We calculated the volume per atom, density of states near the Fermi level, density and Fermi velocity of 12 crystals that contain tantalum with PBE, using VASP 6.6.1, and collect the results here.

```
crystal   structure  volume per atom (Å³)  DOS within 0.2 eV of the Fermi level (states/eV per atom)  density (g/cm³)  mean Fermi velocity (×10⁵ m/s)
TaSi         I4_1md                 17.12                                                        0.8            10.14                           2.450
TiTaC          P3m1                 13.52                                                        1.0             9.86                           2.595
Ta3Ni    Cu3Au type                 16.60                                                        1.2            15.05                           3.519
TaAl2      fluorite                 20.49                                                        1.1             6.35                           3.583
TaWC2          Pmm2                 11.07                                                        0.6            14.58                           3.620
TiTaAg2        P2/m                 17.54                                                        0.8            10.52                           3.828
TaBiS2         R-3m                 20.46                                                        0.6             9.21                           4.267
TaWSi2        P-6m2                 15.60                                                        0.5            11.20                           4.606
TaMoN          P3m1                 13.03                                                        0.6            12.36                           5.365
Ta2H           C2/m                 12.88                                                        0.5            15.60                           5.367
TaVRe2         P2/m                 15.29                                                        0.6            16.41                           5.456
TaAl           Cmmm                 16.81                                                        0.4            10.27                           5.649
```

The volume per atom spans from 11.07 Å³ for TaWC2 to 20.49 Å³ for TaAl2. On the whole, a higher density goes with a smaller volume per atom, but not in every case. One exception is Ta3Ni, with a density of 15.05 g/cm³ and a volume per atom of 16.60 Å³, compared with TiTaC, with a density of 9.86 g/cm³ and a volume per atom of 13.52 Å³. Its density is higher, but its volume per atom is larger. Density is mean atomic mass over volume per atom, so a larger volume per atom can still give a higher density if the atoms are heavy enough. That is what happens for Ta3Ni: its atoms average 150.4 u, while those of TiTaC average 80.3 u.